# Crystals of three elements: minimum direct gaps

Using ABINIT 10.8.3 and PBEsol, the minimum direct gaps were calculated for 12 crystals of three elements. The results are tabulated below. The crystal structures used here had previously been relaxed with PBE. The mean atomic mass column follows from the formula of each crystal and is included for reference.

\begin{tabular}{lrr}
\hline
crystal & minimum direct gap (eV) & mean atomic mass (u) \\
\hline
ScBiO3 (R3c) & 3.154 & 60.39 \\
Zn3Te2Se (P3m1) & 0.460 & 88.39 \\
Mg2SeS (P3m1) & 2.621 & 39.91 \\
Hf3SnO8 (P-43m) & 3.755 & 65.18 \\
B2PN (R3m) & 1.311 & 16.65 \\
LuTaO4 (P2/c) & 4.229 & 69.99 \\
ScNbO4 (P-4m2) & 2.106 & 33.64 \\
InAlN2 (I-42d) & 1.263 & 42.45 \\
ZnSnO2 (R3m) & 0.775 & 54.02 \\
ScGaN2 (R-3m) & 1.246 & 35.67 \\
LiNbS3 (R3c) & 0.960 & 39.21 \\
Zn3CdS4 (P3m1) & 1.381 & 54.60 \\
\hline
\end{tabular}

The minimum direct gaps range from 0.460 eV for Zn3Te2Se to 4.229 eV for LuTaO4. Comparing the minimum direct gap with the mean atomic mass across the table reveals no consistent pattern. A mean minimum direct gap of 2.804 eV is found for the 5 crystals that contain oxygen, against 1.320 eV for all other entries.